### Crystals of space group R3m: formation energy, volume per atom and density

The following table gathers 10 crystals of space group R3m, together with their formation energy, volume per atom and density as calculated at the PBEsol level in VASP 6.6.1. The mean atomic mass is included for comparison. It follows from the formula rather than from any calculation.

| crystal | formation energy (eV/atom) | mean atomic mass (u) | volume per atom (Å³) | density (g/cm³) |
|---|---|---|---|---|
| HgSnTeS | −0.07 | 119.74 | 33.3 | 5.97 |
| Mg2AsI | −0.64 | 62.61 | 31.2 | 3.33 |
| AlGa3TlSb5 | −0.04 | 104.93 | 30.3 | 5.75 |
| Be2Cd3Te5 | −0.28 | 99.33 | 29.2 | 5.65 |
| Al5Sb4As | −0.15 | 69.69 | 28.0 | 4.13 |
| Al3Ga2Sb3As2 | −0.19 | 73.55 | 26.5 | 4.60 |
| GaIn6P7 | −0.22 | 69.68 | 24.6 | 4.70 |
| Cd3GeS4 | −0.48 | 67.26 | 19.8 | 5.64 |
| YAgSeO | −1.66 | 72.94 | 18.1 | 6.69 |
| Co2Ni2PtSi10 | −0.53 | 47.41 | 13.3 | 5.92 |

The formation energy is highest for AlGa3TlSb5, at −0.04 eV/atom, and lowest for YAgSeO, at −1.66 eV/atom. As a rule, though not without exceptions, the crystals whose formation energy is higher are also those whose mean atomic mass is higher. Contrary to this tendency, Al5Sb4As has a higher formation energy than Be2Cd3Te5 (−0.15 eV/atom against −0.28 eV/atom), while its mean atomic mass is lower (69.69 u against 99.33 u). If we split the table into the 3 crystals that contain antimony and the remaining ones, the mean formation energy is −0.13 eV/atom for the first group and −0.55 eV/atom for the second.